### Density and band gap across crystals of space group Fm-3m that contain fluorine

The table lists density and band gap for 14 crystals of space group Fm-3m that contain fluorine. We compute every value with r2SCAN, running VASP.

| crystal | density (g/cm³) | band gap (eV) |
|---|---|---|
| K2PbClF6 | 3.4 | 0.000 |
| Mg2CuAuF6 | 6.0 | 0.000 |
| Rb2VF6 | 3.6 | 0.000 |
| Cs2RbAgF6 | 4.6 | 0.000 |
| K2AgSbF6 | 3.8 | 2.304 |
| K2NiF6 | 3.2 | 2.383 |
| Cs2PtF6 | 5.2 | 3.198 |
| Li3InF6 | 3.3 | 5.891 |
| Cs7KF8 | 4.4 | 6.054 |
| K3InF6 | 3.1 | 6.089 |
| K2SnF6 | 3.5 | 6.478 |
| Cs2LiLaF6 | 4.9 | 7.464 |
| Rb2NaAlF6 | 3.9 | 8.198 |
| RbKMg2F6 | 3.7 | 8.327 |

Band gap goes up and down with no clear relation to density in these crystals. Among these crystals, 4 contain caesium. Their density averages 4.8 g/cm³, compared with 3.8 g/cm³ for the others.